The maximum shift of a host atom and density of states near the Fermi level shown here for 13 point defects in crystals that contain strontium are calculated values. VASP was used, with PBE as the method.

```
crystal     crystal structure                                      defect  max. shift of a host atom (Å)  DOS within 0.4 eV of the Fermi level (states/eV per atom)
Sr5Si3                 I4/mcm  Si vacancy (8-fold site), cell of 31 atoms                          0.156                                                      0.486
Sr2GaIn2Pb               P3m1           Ga interstitial, cell of 25 atoms                          0.801                                                      0.391
BaSrAl7Ge                P4mm  Al vacancy (site 4 of 5), cell of 29 atoms                          0.249                                                      0.364
Sr2TiRuO6                I4/m   O vacancy (site 2 of 2), cell of 29 atoms                          0.160                                                      0.542
SrIr2             cubic Laves                Ir vacancy, cell of 23 atoms                          0.157                                                      0.948
SrIrO3                   Cmcm   O vacancy (4-fold site), cell of 29 atoms                          0.057                                                      0.512
SrAl2Si2                P-3m1           Sr interstitial, cell of 46 atoms                          0.270                                                      0.170
BaSrZn2Ge2              P-6m2                Ba vacancy, cell of 23 atoms                          0.072                                                      0.415
SrNi2As2               I4/mmm                As vacancy, cell of 24 atoms                          0.556                                                      0.598
Sr5Al9                   R-3m  Al vacancy (3-fold site), cell of 27 atoms                          0.156                                                      0.500
SrSi2                I4_1/amd                Si vacancy, cell of 29 atoms                          0.125                                                      0.343
SrRuO3                   Cmcm            H interstitial, cell of 31 atoms                          0.190                                                      0.633
SrAl4                  I4/mmm  Al vacancy (4-fold site), cell of 24 atoms                          0.257                                                      0.338
```

Among the listed crystals, the density of states near the Fermi level is highest for the Ir vacancy in SrIr2, at 0.948 states/eV per atom, and lowest for the Sr interstitial in SrAl2Si2, at 0.170 states/eV per atom. Between density of states near the Fermi level and maximum shift of a host atom, no clear connection can be made out for these crystals. A mean density of states near the Fermi level of 0.343 states/eV per atom is found for the 4 crystals that contain aluminium, compared with 0.541 states/eV per atom for the rest.